Each of the 7 films with (100) faces that contain sulfur in the table was calculated with PBE in GPAW 26.7.0, and the columns give the electron affinity and band gap that came out. Before these calculations, the structures had already been relaxed with PBEsol.

| crystal | crystal structure | film | electron affinity (eV) | band gap (eV) |
|---|---|---|---|---|
| HfSnS4(100) | P2_1 | 18.6 Å | 5.814 | 0.6 |
| Ta3P3S2O13(100) | – | 10 Å, S at the surface | 4.762 | 1.3 |
| In2TeS(100) | Pmn2_1 | 8.4 Å | 4.371 | 0.9 |
| In2CuPS2(100) | I-4m2 | 4.0 Å | 4.157 | 0.8 |
| Te8S(100) | C2 | 3.7 Å | 3.649 | 1.0 |
| LiZnPS4(100) | I-4 | 14.3 Å | 3.444 | 2.6 |
| Rb2S3(100) | Cmc2_1 | 14.7 Å | 3.056 | 1.4 |

Sorted from the largest band gap to the smallest band gap, the list starts with LiZnPS4(100) at 2.6 eV and ends with HfSnS4(100) at 0.6 eV. A smaller band gap is usually found in the crystals with a larger electron affinity, although not in every case. Compare Ta3P3S2O13(100) with In2CuPS2(100). Although Ta3P3S2O13(100) has a larger electron affinity (4.762 eV versus 4.157 eV), its band gap is larger (1.3 eV versus 0.8 eV). If we split the table into the 3 crystals that contain phosphorus and the rest, the mean band gap comes out at 1.6 eV and 1.0 eV respectively.